**Calculated maximum atomic spin moment and maximum gap near the Fermi level for point defects in crystals that contain titanium**

The table lists the maximum atomic spin moment and maximum gap near the Fermi level of 7 point defects in crystals that contain titanium, calculated with PBEsol in CP2K.

```
crystal,crystal structure,defect,max. spin moment of an atom (μB),max. gap near the Fermi level (eV)
SrHfTiPbO6,I-4,"V-doped, cell of 40 atoms",1.0,1.660
BaTiO3,Amm2,25% Cd,0.0,2.501
Sc2Ti2O7,C2/m,25% Pb,0.4,1.545
TiSiO4,F-43m,"Bi-doped, cell of 24 atoms",0.3,2.746
Ba2HfTiO6,Fm-3m,"Ba vacancy, cell of 39 atoms",0.0,2.570
TiCd2SnO6,R3,"Ga-doped, cell of 40 atoms",0.1,2.149
TiO2,P4_2/mnm,"F interstitial, cell of 25 atoms",0.5,1.013
```

The maximum gap near the Fermi level ranges from 1.013 eV for the F interstitial in TiO2 up to 2.746 eV for Bi-doped TiSiO4. Crystals with a larger maximum atomic spin moment mostly have a smaller maximum gap near the Fermi level. Compare Bi-doped TiSiO4 and BaTiO3 with 25% Cd. The maximum atomic spin moment of Bi-doped TiSiO4 is larger, 0.3 μB against 0.0 μB, yet its maximum gap near the Fermi level of 2.746 eV is larger than the 2.501 eV of BaTiO3 with 25% Cd.